In the table that follows, 9 crystals that contain zirconium are listed together with their formation energy, mean nearest-neighbour distance, effective electron mass and minimum direct gap. These values were not measured but calculated, with PBE in VASP 6.6.1.

| crystal | formation energy (eV/atom) | mean nearest-neighbour distance (Å) | electron mass (mₑ) | minimum direct gap (eV) |
|---|---|---|---|---|
| Zr3Si3N8 (P-6) | -1.09 | 1.843 | 0.5 | 2.123 |
| ZrSiGe2O8 (Pmmm) | -2.19 | 1.885 | 0.3 | 1.244 |
| ZrTiGe2O6 (P4mm) | -2.24 | 1.961 | 0.5 | 2.854 |
| MgZr2O5 (Cmcm) | -3.26 | 2.037 | 1.5 | 4.409 |
| ZrHf2SnO8 (Amm2) | -2.98 | 2.053 | 0.6 | 3.027 |
| Sr2ZrHfO6 (C2/m) | -3.36 | 2.179 | 0.6 | 3.886 |
| Mg2ZrSnO6 (P4/mmm) | -2.01 | 2.192 | 0.3 | 0.853 |
| Zr3Hf2O10 (C2/m) | -3.42 | 2.199 | 0.9 | 3.612 |
| ZrZnCu2S4 (I-4) | -0.79 | 2.346 | 0.6 | 1.355 |

Where the formation energy was higher, the minimum direct gap was mostly smaller. This did not hold for Zr3Si3N8 and ZrSiGe2O8. The formation energy of Zr3Si3N8 was higher (-1.09 eV/atom against -2.19 eV/atom), while its minimum direct gap was larger (2.123 eV against 1.244 eV). The tendency was likewise broken by MgZr2O5 when set beside Zr3Hf2O10. Its formation energy was higher, -3.26 eV/atom as opposed to -3.42 eV/atom for Zr3Hf2O10, while its minimum direct gap was larger, 4.409 eV as opposed to 3.612 eV. The 3 crystals that contain hafnium had a mean formation energy of -3.25 eV/atom, the others one of -1.93 eV/atom. Among the crystals of the table, ZrZnCu2S4 had the highest formation energy, at -0.79 eV/atom, and Zr3Hf2O10 the lowest, at -3.42 eV/atom.